### Distance to the site's neighbours, change in volume per atom and density of states near the Fermi level of point defects in crystals that contain germanium

Calculations with r2SCAN in VASP 6.6.1 provide the distance to the site's neighbours, change in volume per atom and density of states near the Fermi level of the 10 point defects in crystals that contain germanium shown in the table below.

| crystal | crystal structure | defect | mean distance to neighbours (Å) | change in volume (%) | DOS within 0.4 eV of the Fermi level (states/eV per atom) |
|---|---|---|---|---|---|
| SiGeSn | Pmm2 | 12.5% In | 2.701 | -0.174 | 0.082 |
| Si2GeC | P-4m2 | P-doped, cell of 32 atoms | 2.351 | 3.593 | 0.087 |
| Ge3C | R3m | 8.33% P | 2.057 | -1.114 | 0.131 |
| Si5Ge6Pb | P3m1 | 6.67% Bi | 2.748 | 2.737 | 0.144 |
| PdPtGe | Pm | 16.7% Zn | 2.770 | 0.064 | 0.200 |
| PtIrSiGe | Pm | 25% Zn, −1.5% biaxial strain in the (001) plane | 2.677 | -0.312 | 0.258 |
| Hf2Ge | I4/mcm | 6.25% Zr | 3.206 | 0.325 | 0.374 |
| TiWGe2 | Pmm2 | 25% Ga | 2.822 | -0.214 | 0.452 |
| Hf5Ge3 | P6_3/mcm | 10% Ti | 2.758 | -1.755 | 0.473 |
| V3Ge | Pm-3n | 4.17% Mo | 2.774 | 0.545 | 1.151 |

At the extremes of the table are V3Ge with 4.17% Mo, whose density of states near the Fermi level of 1.151 states/eV per atom is the highest density of states near the Fermi level listed, and SiGeSn with 12.5% In, whose density of states near the Fermi level of 0.082 states/eV per atom is the lowest density of states near the Fermi level. The table shows a broad tendency for the density of states near the Fermi level to follow the distance to the site's neighbours: where the distance to the site's neighbours is larger, the density of states near the Fermi level is usually higher too. SiGeSn with 12.5% In departs from this trend. Its distance to the site's neighbours is larger than that of Ge3C with 8.33% P (2.701 Å against 2.057 Å), yet its density of states near the Fermi level is lower (0.082 states/eV per atom against 0.131 states/eV per atom). The comparison of Si5Ge6Pb with 6.67% Bi with PtIrSiGe with 25% Zn likewise departs from the trend. Here Si5Ge6Pb with 6.67% Bi exhibits the larger distance to the site's neighbours (2.748 Å versus 2.677 Å), yet its density of states near the Fermi level of 0.144 states/eV per atom is lower than the 0.258 states/eV per atom found for PtIrSiGe with 25% Zn. The mean density of states near the Fermi level is 0.143 states/eV per atom among the 4 crystals that contain silicon and 0.464 states/eV per atom among those that do not. A similar distance to the site's neighbours does not guarantee a similar density of states near the Fermi level: Hf5Ge3 with 10% Ti and V3Ge with 4.17% Mo, at 2.758 Å and 2.774 Å, have a density of states near the Fermi level of 0.473 states/eV per atom and 1.151 states/eV per atom respectively.